**Results for crystals that contain lead: maximum zone-centre phonon frequency without LO shift, volume per atom, transverse speed of sound and elastic constant C11**

Calculations with PET-OMat-S in UPET were made for 10 crystals that contain lead, and the maximum zone-centre phonon frequency without LO shift, volume per atom, transverse speed of sound and elastic constant C11 obtained from them are listed below.

| crystal | structure | max. phonon at Γ, no LO shift (cm⁻¹) | volume per atom (Å³) | transverse speed of sound (km/s) | C11 (GPa) |
|---|---|---|---|---|---|
| TiSnPbC | P3m1 | 609 | 21.5 | 1.952 | 108 |
| Ge3Pb | P6_3mc | 239 | 28.7 | 1.958 | 75 |
| Si4PbC5 | P3m1 | 900 | 11.9 | 4.940 | 358 |
| ZnPbSeS | R3m | 295 | 26.7 | 1.529 | 64 |
| TiCuPbH6 | F-43m | 1421 | 11.1 | 2.035 | 83 |
| MgCdGePbO6 | R3 | 599 | 12.1 | 2.969 | 248 |
| Si5Ge5Pb2 | P3m1 | 420 | 25.1 | 2.496 | 103 |
| Si3Ge2PbC2 | P3m1 | 705 | 18.1 | 3.115 | 147 |
| EuPbTe2 | R-3m | 102 | 35.8 | 1.647 | 60 |
| Sc2Pd2Pb | P4/mbm | 224 | 19.9 | 2.078 | 147 |

Among the crystals of the table, Si4PbC5 had the highest transverse speed of sound, at 4.940 km/s, and ZnPbSeS the lowest, at 1.529 km/s. Crystals with a higher transverse speed of sound tended to have a higher elastic constant C11 as well. An exception was found in TiCuPbH6 and TiSnPbC. Although the transverse speed of sound was higher for TiCuPbH6 (2.035 km/s) than for TiSnPbC (1.952 km/s), the elastic constant C11 of TiCuPbH6 was lower: 83 GPa against 108 GPa. Splitting the table into the 3 crystals that contain silicon and the rest gave mean values of the transverse speed of sound of 3.517 km/s and 2.024 km/s, respectively. Such calculations left open whether all these crystals could be made. Some of them had never existed except on paper.